**Computed values of lattice parameter a, formation energy and density in crystals of space group R-3 that contain nitrogen**

The workflow computed lattice parameter a, formation energy and density for 7 crystals of space group R-3 that contain nitrogen. It used SevenNet-0 as the method and SevenNet 0.13.0 as the program. The results are collected in the following table. Mean atomic masses are taken from the chemical formulas. They are not outputs of the calculations.

```
crystal     a (Å)  formation energy (eV/atom)  density (g/cm³)  mean atomic mass (u)
Li16Ta2N8O  6.001                     -0.9498             3.76                  22.3
Li16Nb2N8O  6.010                     -0.8947             2.65                  15.7
Li16Sb2N8O  6.036                     -0.5995             2.97                  17.9
NaAuC2N2    6.727                     -0.1121             4.04                  45.3
KAuC2N2     7.594                     -0.1756             3.28                  48.0
RbAuC2N2    8.060                     -0.1707             3.35                  55.7
CsAuC2N2    8.490                     -0.1822             3.36                  63.7
```

For CsAuC2N2, the lattice parameter a is 8.490 Å. No other crystal in the table reaches this value. At the other end, Li16Ta2N8O has the smallest lattice parameter a, 6.001 Å. The lattice parameter a and the mean atomic mass mostly rise together. Where the lattice parameter a is larger, the mean atomic mass is usually higher too.

The tendency does not hold for every pair. For Li16Nb2N8O, the lattice parameter a is larger than for Li16Ta2N8O (6.010 Å and 6.001 Å), but the mean atomic mass is lower (15.7 u and 22.3 u). The 3 crystals that contain oxygen have a mean lattice parameter a of 6.016 Å. The other crystals have a mean lattice parameter a of 7.718 Å.